Calculated formation energy and net spin moment per atom outside the frozen 4f shells of crystals of space group P6/mmm that contain boron

The table lists the formation energy and net spin moment per atom outside the frozen 4f shells of 7 crystals of space group P6/mmm that contain boron, calculated with PBE in VASP. Mean atomic mass comes from the formula alone, not from the calculations.

| crystal | mean atomic mass (u) | formation energy (eV/atom) | net moment per atom, without frozen 4f (μB) |
|---|---|---|---|
| Ho2Co7B3 | 65 | −0.415 | 0.3 |
| HoNi4B | 68 | −0.505 | 0.0 |
| Ho5Co18Ni3B4 | 70 | −0.289 | 0.6 |
| TbCo4B | 68 | −0.296 | 0.6 |
| Sm3Co11B4 | 63 | −0.315 | 0.4 |
| SmYFe8B2 | 59 | −0.211 | 1.3 |
| Ho3Co11B4 | 66 | −0.381 | 0.4 |

Formation energy ranges from −0.505 eV/atom for HoNi4B to −0.211 eV/atom for SmYFe8B2. Where the formation energy is higher, the net spin moment per atom outside the frozen 4f shells is mostly larger too. For the 4 crystals that contain holmium, the mean formation energy is −0.397 eV/atom, against −0.274 eV/atom for the others.